### Poisson's ratio, density of states near the Fermi level, product of resistivity and mean free path and elastic constant C44 for a set of crystals that contain tantalum

The table below lists the Poisson's ratio, density of states near the Fermi level, product of resistivity and mean free path and elastic constant C44 of 8 crystals that contain tantalum, calculated with PBEsol in VASP.

<table>
<tr><th>crystal</th><th>structure</th><th>Poisson's ratio</th><th>DOS within 0.2 eV of the Fermi level (states/eV per atom)</th><th>resistivity × mean free path (×10⁻¹⁶ Ω m²)</th><th>C44 (GPa)</th></tr>
<tr><td>TaPt3</td><td>Cu3Au type</td><td>0.372</td><td>1.26</td><td>8.151</td><td>80</td></tr>
<tr><td>TaRu3</td><td>Cu3Au type</td><td>0.298</td><td>1.09</td><td>4.841</td><td>189</td></tr>
<tr><td>TaW2Mo3</td><td>P4/mmm</td><td>0.297</td><td>0.48</td><td>7.949</td><td>114</td></tr>
<tr><td>Ta2VWC2</td><td>P3m1</td><td>0.281</td><td>0.40</td><td>12.953</td><td>117</td></tr>
<tr><td>TaAl3Ru2</td><td>P4mm</td><td>0.262</td><td>0.35</td><td>22.197</td><td>124</td></tr>
<tr><td>TaMoC2</td><td>P-3m1</td><td>0.247</td><td>0.56</td><td>8.912</td><td>234</td></tr>
<tr><td>Ta2AsP</td><td>P-6m2</td><td>0.243</td><td>0.16</td><td>55.972</td><td>204</td></tr>
<tr><td>Hf2TaC3</td><td>P-3m1</td><td>0.200</td><td>0.23</td><td>13.498</td><td>234</td></tr>
</table>

At the top of the density of states near the Fermi level range sits TaPt3 with 1.26 states/eV per atom. At the bottom is Ta2AsP with 0.16 states/eV per atom. Product of resistivity and mean free path and density of states near the Fermi level tend to move in opposite directions here, with some exceptions. Compare TaPt3 with TaRu3. The product of resistivity and mean free path of TaPt3 is larger (8.151 ×10⁻¹⁶ Ω m² against 4.841 ×10⁻¹⁶ Ω m²), yet its density of states near the Fermi level (1.26 states/eV per atom) is higher than that of TaRu3 (1.09 states/eV per atom).